**Table: minimum direct gaps for crystals of two elements**

Below are 16 crystals of two elements with their minimum direct gaps, as calculated in ABINIT 10.8.3 with G0W0@LDA. The crystal structures had been relaxed with PBE before these calculations. The mean atomic mass is not a calculated result. It follows directly from the formula.

```
crystal     structure  minimum direct gap (eV)  mean atomic mass (u)
TiO2           rutile                     3.18                  26.6
AlN       zinc blende                     5.62                  20.5
K2Te     antifluorite                     3.52                  68.6
MgTe      zinc blende                     3.38                  76.0
SnO2         P4_2/nmc                     1.65                  50.2
KI          rock salt                     5.96                  83.0
RbF         rock salt                     9.12                  52.2
BaC2           I4/mmm                     4.26                  53.8
SiC       zinc blende                     5.68                  20.0
AlN         rock salt                     7.02                  20.5
RbI         CsCl type                     5.46                 106.2
MgO2             R-3m                     5.21                  18.8
ZrO2         P4_2/mnm                     5.25                  41.1
HfO2         P4_2/mnm                     5.86                  70.2
ZnTe      zinc blende                     1.74                  96.5
ZrO2           rutile                     5.26                  41.1
```

The minimum direct gap ranges from 1.65 eV for SnO2 up to 9.12 eV for RbF. The minimum direct gap and the mean atomic mass show no obvious trend against each other in this set. The mean minimum direct gap is 2.88 eV for the 3 crystals that contain tellurium and 5.35 eV for all other crystals in the table.